In this exercise we look at 14 point defects in crystals that contain iron. For each one, the outward shift of the neighbours and maximum shift of a host atom were calculated with SevenNet-0, using SevenNet.

```
crystal     crystal structure                                                defect  mean outward shift of neighbours (Å)  max. shift of a host atom (Å)
Ba4FeNiO8                  Pc             O vacancy (site 4 of 8), cell of 27 atoms                                  0.35                           0.65
LaFeBi2O6                  R3            Bi vacancy (3-fold site), cell of 29 atoms                                  0.35                           0.40
V2MnFeO7                   C2             O vacancy (site 4 of 4), cell of 32 atoms                                  0.28                           0.70
ScFeO3                    R3c                          Sc vacancy, cell of 39 atoms                                  0.21                           0.32
Mg3FeF8                  Cmmm             F vacancy (site 1 of 3), cell of 23 atoms                                  0.17                           0.26
Fe2TeO6              P4_2/mnm             O vacancy (site 1 of 2), cell of 35 atoms                                  0.13                           0.29
ScFe2BiO6                  R3                          Bi vacancy, cell of 39 atoms                                  0.11                           0.24
FeTe2                    Pnnm                          Fe vacancy, cell of 23 atoms                                  0.04                           0.05
MnFeCo3Ni3               R-3m                   Fe-on-Co antisite, cell of 32 atoms                                  0.01                           0.05
Fe2B                   I4/mcm                    B-on-Fe antisite, cell of 24 atoms                                 -0.01                           0.18
FeNi6Pt                P4/mmm  Ni vacancy (next to 8 Ni and 4 Pt), cell of 31 atoms                                 -0.01                           0.06
FePt3                  P4/mmm            Pt vacancy (site 2 of 2), cell of 31 atoms                                 -0.04                           0.06
AlFe2B2                  Cmmm                          Al vacancy, cell of 24 atoms                                 -0.07                           0.07
LuGaFeO4                  R3m                   Ga-on-Lu antisite, cell of 28 atoms                                 -0.14                           0.17
```

The mean outward shift of the neighbours is 0.18 Å for the 7 crystals that contain oxygen and 0.01 Å for those that do not. As a rule, maximum shift of a host atom and outward shift of the neighbours move together in this table. A larger maximum shift of a host atom tends to come with a larger outward shift of the neighbours, though not in every case. An exception appears with the Ga-on-Lu antisite in LuGaFeO4 and the Fe vacancy in FeTe2. Although the Ga-on-Lu antisite in LuGaFeO4 has the larger maximum shift of a host atom (0.17 Å against 0.05 Å), its outward shift of the neighbours of -0.14 Å is smaller than the 0.04 Å of the Fe vacancy in FeTe2. The same kind of exception turns up again for the Al vacancy in AlFe2B2 and the Fe-on-Co antisite in MnFeCo3Ni3. Here the Al vacancy in AlFe2B2 has the larger maximum shift of a host atom, 0.07 Å against 0.05 Å for the Fe-on-Co antisite in MnFeCo3Ni3, yet its outward shift of the neighbours of -0.07 Å is smaller than the 0.01 Å found for the Fe-on-Co antisite in MnFeCo3Ni3.